For 13 point defects in crystals that contain aluminium, the gap between filled and empty levels and defect formation energy given here were calculated with r2SCAN, using GPAW.

<table>
<tr><th>crystal</th><th>crystal structure</th><th>defect</th><th>gap between filled and empty levels (eV)</th><th>defect formation energy (eV)</th></tr>
<tr><td>AlBAs2</td><td>I2_12_12_1</td><td>Al vacancy (site 2 of 2), cell of 31 atoms</td><td>0.00</td><td>2.73</td></tr>
<tr><td>Al2Ga2Sb3As</td><td>Pm</td><td>Sb vacancy (site 3 of 3), cell of 31 atoms</td><td>0.00</td><td>3.04</td></tr>
<tr><td>AlIn2P3</td><td>P3m1</td><td>Ar interstitial, cell of 25 atoms</td><td>0.43</td><td>4.75</td></tr>
<tr><td>AlF3</td><td>ReO3 type</td><td>F vacancy, cell of 31 atoms</td><td>1.79</td><td>2.14</td></tr>
<tr><td>AlInSbAs</td><td>R3m</td><td>As interstitial, cell of 29 atoms</td><td>0.00</td><td>2.72</td></tr>
<tr><td>Al4As3P</td><td>Pmm2</td><td>As-on-P antisite, cell of 32 atoms</td><td>1.70</td><td>0.23</td></tr>
<tr><td>Al2PN</td><td>R3m</td><td>P-on-Al antisite (4-fold site), cell of 28 atoms</td><td>0.00</td><td>2.64</td></tr>
<tr><td>AlBN2</td><td>R3m</td><td>B-on-Al antisite, cell of 64 atoms</td><td>3.69</td><td>0.14</td></tr>
<tr><td>Al5InN6</td><td>R3</td><td>Al vacancy (site 1 of 3), cell of 23 atoms</td><td>0.10</td><td>9.15</td></tr>
<tr><td>ScAl2N3</td><td>Immm</td><td>H interstitial, cell of 31 atoms</td><td>0.00</td><td>2.77</td></tr>
<tr><td>ZnAl2O4</td><td>spinel</td><td>O vacancy, cell of 27 atoms</td><td>3.09</td><td>6.23</td></tr>
<tr><td>Al3In3Sb4P2</td><td>P3m1</td><td>Al-on-In antisite (site 1 of 3), cell of 36 atoms</td><td>0.00</td><td>-0.14</td></tr>
<tr><td>GaAlAs2</td><td>P3m1</td><td>Al vacancy (site 3 of 3), cell of 35 atoms</td><td>0.00</td><td>4.45</td></tr>
</table>

Among the crystals listed, the Al vacancy in Al5InN6 has the highest defect formation energy, at 9.15 eV, and the Al-on-In antisite in Al3In3Sb4P2 the lowest, at -0.14 eV. Within this table, the defect formation energy and the gap between filled and empty levels show no clear relation to each other.

The defect energies are for neutral defects, with atoms exchanged with the pure elements.